## Results for films that contain phosphorus: band gap and surface energy

Listed below are 8 films that contain phosphorus together with their band gap and surface energy. These quantities were computed with WC, and the calculations were run in SIESTA 5.4.2.

```
crystal           crystal structure    film  band gap (eV)  surface energy (J/m²)
Li2ZnCdP2(11-20)                R3m   6.3 Å           0.78                  0.737
Cs4PF(100)                   Pmn2_1   8.5 Å           0.00                  0.284
In2PN(11-20)                   P3m1   7.8 Å           0.74                  0.510
ZrCuSiP(100)                 P4/nmm   3.6 Å           0.00                  1.917
LiZnP(110)             half-Heusler  18.3 Å           1.11                  0.781
GaIn2P3(100)                  I-4m2   8.1 Å           1.16                  0.732
InBP2(11-20)                    R3m   7.4 Å           0.61                  0.269
GaInAsP(11-20)                  R3m   4.0 Å           1.74                  0.500
```

The band gap does not follow the surface energy in any recognizable way across the crystals listed. Taken as a group, the 4 crystals that contain indium reach a mean band gap of 1.06 eV. The mean for the rest of the table is 0.47 eV.